This table brings together 8 films with (100) faces that contain oxygen and their electron affinity and band gap. The numbers come from PBE0@PBE calculations run in GPAW 26.7.0. Before these calculations, all structures were relaxed with LDA.

```
crystal      crystal structure    film  electron affinity (eV)  band gap (eV)
CO2(100)              P4_12_12   8.0 Å                     2.6          7.252
HfO2(100)             P4_2/nmc   3.5 Å                     1.1          6.386
AlGaO3(100)               C2/m  11.5 Å                     2.6          5.905
ZrHfO4(100)               Pmmn   5.3 Å                     1.1          4.984
InHO2(100)              Pmn2_1   4.9 Å                     3.8          4.000
HfGeO4(100)               Cmmm  12.9 Å                     5.7          3.839
ZnO(100)              P4_2/mnm  11.1 Å                     4.0          3.546
SiGeO4(100)             Pmn2_1   4.1 Å                     6.0          2.905
```

If you sort the crystals by band gap, the electron affinity generally falls as you go, if not at every single step. Not every crystal fits, though. CO2(100) has a larger band gap than ZrHfO4(100) (7.252 eV against 4.984 eV), yet a larger electron affinity (2.6 eV against 1.1 eV). Of all the crystals in the table, CO2(100) has the largest band gap at 7.252 eV, while SiGeO4(100) has the smallest band gap at 2.905 eV.